The table below lists the volume per atom and band gap of 12 crystals that contain cadmium, as calculated with r2SCAN in GPAW 26.7.0. Unlike the other columns, the mean atomic mass is obtained from the formula alone and not from the calculations.

```
crystal             volume per atom (Å³)  band gap (eV)  mean atomic mass (u)
Sc2CdSnO6 (P-6m2)                   13.2           0.00                  41.7
MgCdS2 (P4/mmm)                     19.1           0.70                  50.2
MgCdS2 (P3m1)                       24.0           2.48                  50.2
Cd4SiSnO8 (F-43m)                   12.8           1.23                  51.7
KNbCdWO6 (F-43m)                    12.4           0.00                  52.4
CdCu2GeS4 (Pmn2_1)                  19.9           0.78                  55.0
MgCd2S3 (P6_3mc)                    24.4           2.12                  57.6
Li2CdSn (P-6m2)                     21.1           0.00                  61.2
LiCdAg2 (Heusler)                   17.4           0.00                  83.8
Mg2CdPb (F-43m)                     24.4           0.00                  92.1
CdSnTeS (P4/mmm)                    26.3           0.00                  97.7
RbCdI3 (P6_3mc)                     42.8           2.36                 115.7
```

In general, a higher mean atomic mass goes together with a larger volume per atom in this set, although the relation is not strict. LiCdAg2 and MgCdS2 (P3m1) illustrate that the relation is not strict: LiCdAg2 has the higher mean atomic mass of the two (83.8 u against 50.2 u), yet the smaller volume per atom (17.4 Å³ against 24.0 Å³).